Using MACE 0.3.16 with MACE-MPA-0, I calculated the formation energy and lattice parameter a of 9 crystals of space group Pmmn that contain antimony, and these are the values.

| crystal | formation energy (eV/atom) | a (Å) |
|---|---|---|
| GaSb | 0.0173 | 5.5769 |
| LiSbSe2 | -0.6384 | 4.0620 |
| NaSbSe2 | -0.6342 | 4.1674 |
| Cu3Sb | 0.0717 | 4.3312 |
| InAu2Sb | -0.1473 | 4.4534 |
| Ru3Sb | 0.1262 | 4.4399 |
| Gd4BiSbO4 | -2.7567 | 3.8894 |
| Ni3Sb | -0.1504 | 4.2979 |
| Li6BiSb | -0.5865 | 4.6963 |

Ru3Sb has the highest formation energy in the table (0.1262 eV/atom), and Gd4BiSbO4 has the lowest formation energy (-2.7567 eV/atom). In general, where the lattice parameter a is larger, the formation energy tends to be higher too. Li6BiSb and Cu3Sb go against this. Li6BiSb has the larger lattice parameter a of the two (4.6963 Å against 4.3312 Å), but its formation energy of -0.5865 eV/atom is lower than the 0.0717 eV/atom of Cu3Sb. GaSb and Ru3Sb are a further exception: GaSb has the larger lattice parameter a (5.5769 Å against 4.4399 Å), yet its formation energy is lower than that of Ru3Sb (0.0173 eV/atom against 0.1262 eV/atom).